Below are 10 crystals of the NiAs type that contain tellurium. Their density, lattice parameter c and volume per atom were calculated using MACE-MPA-0 as implemented in MACE.

```
crystal  density (g/cm³)  c (Å)  volume per atom (Å³)
ZnTe                6.63  6.703                 24.18
CaTe                4.19  7.647                 33.19
PdTe                8.67  5.799                 22.40
LaTe                6.39  8.342                 34.63
MgTe                4.74  6.862                 26.61
MnTe                6.34  6.258                 23.92
NbTe                7.56  5.297                 24.21
YTe                 6.04  7.735                 29.78
PbTe                7.77  7.861                 35.78
CrTe                6.39  6.388                 23.33
```

Of these crystals, LaTe has the largest lattice parameter c, at 8.342 Å, whilst NbTe has the smallest lattice parameter c, at 5.297 Å. In most cases a crystal with a larger lattice parameter c also has a larger volume per atom. One exception is CrTe, whose lattice parameter c of 6.388 Å is larger than the 5.297 Å of NbTe, whilst its volume per atom, 23.33 Å³, is smaller than 24.21 Å³.